The values in the table below are the work function and density of states near the Fermi level of 7 films with (110) faces, calculated with HISS using the unnamed plane-wave code. The crystal structures themselves had been relaxed beforehand with r2SCAN.

| crystal | crystal structure | film | work function (eV) | DOS within 0.2 eV of the Fermi level (states/eV per atom) |
|---|---|---|---|---|
| Nb8Au(110) | I4/mmm | 6.8 Å | 4.5 | 0.8 |
| V8Au(110) | I4/mmm | 6.3 Å | 4.6 | 0.7 |
| Ta8Co(110) | I4/mmm | 13.5 Å | 5.1 | 0.6 |
| La2BiTe(110) | I4_1/amd | 9.2 Å | 3.1 | 0.5 |
| ZrAg5(110) | P4/mmm | 8.3 Å | 3.8 | 0.5 |
| Ti4CO(110) | I4_1md | 9.9 Å | 3.2 | 0.4 |
| FeSi(110) | CsCl type | 17.4 Å | 4.8 | 0.1 |

The density of states near the Fermi level ranges from 0.1 states/eV per atom for FeSi(110) up to 0.8 states/eV per atom for Nb8Au(110). Between the work function and the density of states near the Fermi level I can see no clear relation in this table.